Calculations with EAM in LAMMPS give the density and volume per atom of the 19 crystals of space group Cmmm listed below. The column of mean atomic masses is derived from the formulas rather than computed.

| crystal | density (g/cm³) | mean atomic mass (u) | volume per atom (Å³) |
|---|---|---|---|
| AuPt3 | 20.943 | 195.55 | 15.5 |
| ReW | 20.784 | 185.03 | 14.8 |
| AuPt | 19.954 | 196.03 | 16.3 |
| TiW7 | 17.254 | 166.84 | 16.1 |
| AgAu3 | 17.252 | 174.69 | 16.8 |
| ZrTiW12 | 17.094 | 167.51 | 16.3 |
| AgW3 | 16.517 | 164.85 | 16.6 |
| Ag3Pt | 13.536 | 129.67 | 15.9 |
| Co2PdPt | 13.443 | 104.84 | 13.0 |
| Co3Pt | 12.992 | 92.97 | 11.9 |
| FeNi9Pt2 | 12.005 | 81.19 | 11.2 |
| NiAg3 | 10.007 | 95.58 | 15.9 |
| CoAg3 | 9.937 | 95.64 | 16.0 |
| TiMo7 | 9.435 | 89.94 | 15.8 |
| Fe6Co5Ni | 8.358 | 57.37 | 11.4 |
| Fe3Ni | 8.270 | 56.56 | 11.4 |
| Fe5Ni | 8.127 | 56.32 | 11.5 |
| Al5Cu | 3.822 | 33.08 | 14.4 |
| Al5Ni | 3.673 | 32.27 | 14.6 |

AuPt3 has the highest density in the table, 20.943 g/cm³, and Al5Ni has the lowest, at 3.673 g/cm³. Crystals with a higher density mostly have a higher mean atomic mass as well.

The tendency does not hold for Co3Pt and CoAg3. The density of Co3Pt is higher (12.992 g/cm³ against 9.937 g/cm³), but its mean atomic mass is lower (92.97 u against 95.64 u). Volume per atom: 16.0 Å³ for CoAg3, 11.9 Å³ for Co3Pt. This explains why CoAg3 is less dense than Co3Pt even with the heavier atoms, because density is mass per atom divided by volume per atom. For the density, the mean is 19.383 g/cm³ over the 3 crystals that contain gold and 11.578 g/cm³ over all others.